### Table of computed volume per atom, density and density of states near the Fermi level for crystals of space group F-43m

We compute the volume per atom, density and density of states near the Fermi level of 8 crystals of space group F-43m with MS2, using VASP, and collect the results in the table below. Unlike the other columns, the mean atomic mass is not a calculated result. It follows from the formula alone.

```
crystal   volume per atom (Å³)  density (g/cm³)  DOS within 0.2 eV of the Fermi level (states/eV per atom)  mean atomic mass (u)
Li2GaAu                   14.5              8.0                                                        0.3                    70
AlNiCuAg                  13.0              8.2                                                        0.4                    64
Mg2AlTl                   22.1              5.3                                                        0.4                    70
AlCuAgRh                  13.9              9.0                                                        0.4                    75
NaNdMgHg                  26.7              6.1                                                        2.0                    98
LiNdMgHg                  24.1              6.5                                                        2.1                    94
KNdMgHg                   32.0              5.3                                                        2.2                   102
RbNdMgHg                  34.3              5.5                                                        2.2                   114
```

Along the series LiNdMgHg 6.5 g/cm³, NaNdMgHg 6.1 g/cm³, KNdMgHg 5.3 g/cm³, RbNdMgHg 5.5 g/cm³, only one element changes, moving down a group, but the density neither rises nor falls throughout. The density and the volume per atom run in opposite directions: where the density is higher, the volume per atom is usually smaller. Compared with Mg2AlTl, NaNdMgHg has a higher density (6.1 g/cm³ against 5.3 g/cm³), yet a larger volume per atom (26.7 Å³ against 22.1 Å³), contrary to the trend. The mean atomic mass of NaNdMgHg is 98 u, compared with 70 u for Mg2AlTl. This heavier average mass outweighs the larger volume per atom of NaNdMgHg and makes it denser than Mg2AlTl, as density equals mean atomic mass over volume per atom. For the 5 entries that contain magnesium, the average density comes to 5.7 g/cm³, while the remaining entries average 8.4 g/cm³.